**Calculated formation energy, band gap and effective electron mass of crystals that contain magnesium**

We calculated the formation energy, band gap and effective electron mass of 10 crystals that contain magnesium using r2SCAN+D3(BJ) as implemented in VASP. The table below collects the values.

<table>
<tr><th>crystal</th><th>structure</th><th>formation energy (eV/atom)</th><th>band gap (eV)</th><th>electron mass (mₑ)</th></tr>
<tr><td>MgMn2O8</td><td>P-3m1</td><td>-1.502</td><td>1.791</td><td>3.08</td></tr>
<tr><td>Mg3Bi2S2Cl8</td><td>C2/m</td><td>-1.406</td><td>2.263</td><td>0.95</td></tr>
<tr><td>MgI2</td><td>CdI2 type</td><td>-1.471</td><td>4.105</td><td>0.49</td></tr>
<tr><td>Mg2In2Te2S3</td><td>P-3m1</td><td>-1.007</td><td>1.509</td><td>0.32</td></tr>
<tr><td>MgSnO3</td><td>R32</td><td>-2.396</td><td>3.132</td><td>0.29</td></tr>
<tr><td>MgSnO3</td><td>P4mm</td><td>-1.987</td><td>1.951</td><td>0.25</td></tr>
<tr><td>Mg4ZnHgAs4</td><td>P3m1</td><td>-0.519</td><td>0.421</td><td>0.21</td></tr>
<tr><td>Mg3HgSe2S2</td><td>Cmm2</td><td>-1.234</td><td>1.986</td><td>0.20</td></tr>
<tr><td>MgGeN2</td><td>P3m1</td><td>-0.595</td><td>0.633</td><td>0.17</td></tr>
<tr><td>MgCd5Se3S3</td><td>P3m1</td><td>-0.900</td><td>1.417</td><td>0.15</td></tr>
</table>

Broadly, the crystals with the larger band gaps were those with the lower formation energies. Not every pair followed this tendency. Mg3Bi2S2Cl8 had the larger band gap (2.263 eV against 1.791 eV for MgMn2O8), yet its formation energy was higher: -1.406 eV/atom against -1.502 eV/atom. No crystal in the table exceeded the band gap of MgI2, which came to 4.105 eV, and none fell below the 0.421 eV of Mg4ZnHgAs4.